## Band gap and effective electron mass in a set of crystals that contain germanium

The table below lists the band gap and effective electron mass of 13 crystals that contain germanium, as calculated with r2SCAN in VASP 6.6.1. The mean atomic mass is included for reference. It is derived from the formula, not from the calculations.

| crystal | structure | mean atomic mass (u) | band gap (eV) | electron mass (mₑ) |
|---|---|---|---|---|
| Si5GeN8 | Pm | 23.2 | 4.7 | 0.45 |
| SiGeO4 | Imm2 | 27.5 | 4.9 | 0.59 |
| SrGeH2O4 | I-42d | 28.3 | 4.9 | 0.43 |
| ZnGe2O5 | P-1 | 36.3 | 2.8 | 0.28 |
| HfSi2Ge4SnO16 | Cm | 37.5 | 2.9 | 0.33 |
| ZrTiGe2O6 | Fm-3m | 38.0 | 2.0 | 0.29 |
| ZnGeN2 | R-3m | 41.5 | 1.3 | 0.36 |
| Ge5SnN8 | Pm | 42.4 | 2.0 | 0.23 |
| ZrHfGe2O8 | C222 | 45.2 | 3.6 | 0.55 |
| HfGe2SnO8 | P2 | 47.5 | 3.1 | 0.31 |
| HfGeO4 | Amm2 | 52.5 | 5.1 | 0.66 |
| Ag4SiGeS6 | P1 | 60.4 | 1.3 | 0.21 |
| Ge3PbTe4 | R3m | 116.9 | 0.7 | 0.21 |

Separating the 8 crystals that contain oxygen from the others gives mean effective electron masses of 0.43 mₑ and 0.29 mₑ, respectively. In general, a larger band gap goes together with a larger effective electron mass. Compare ZnGe2O5 with ZnGeN2. The band gap is larger for ZnGe2O5 (2.8 eV, against 1.3 eV), while the effective electron mass of ZnGe2O5 is smaller (0.28 mₑ, against 0.36 mₑ).